The table below lists effective hole mass and minimum direct gap for 6 crystals that contain germanium, calculated with PW91 in VASP 6.6.1. Structural relaxation was done separately, with PBEsol, before these runs.

```
crystal     structure  hole mass (mₑ)  minimum direct gap (eV)
MgZnGe2O6          R3            2.26                     3.18
ScAgGe2O6         R-3            1.97                     2.19
AlAgGe2O6         R-3            3.01                     2.06
Ti2Pt2SiGe        R3m            0.71                     1.19
HgGeSe2        Pmn2_1            0.30                     0.51
Si3GeC2        C222_1            0.38                     0.33
```

The table shows a tendency for effective hole mass to be larger where minimum direct gap is larger. The tendency does not hold for MgZnGe2O6 and AlAgGe2O6. With minimum direct gap values of 3.18 eV and 2.06 eV, the effective hole mass of MgZnGe2O6 is smaller: 2.26 mₑ against 3.01 mₑ.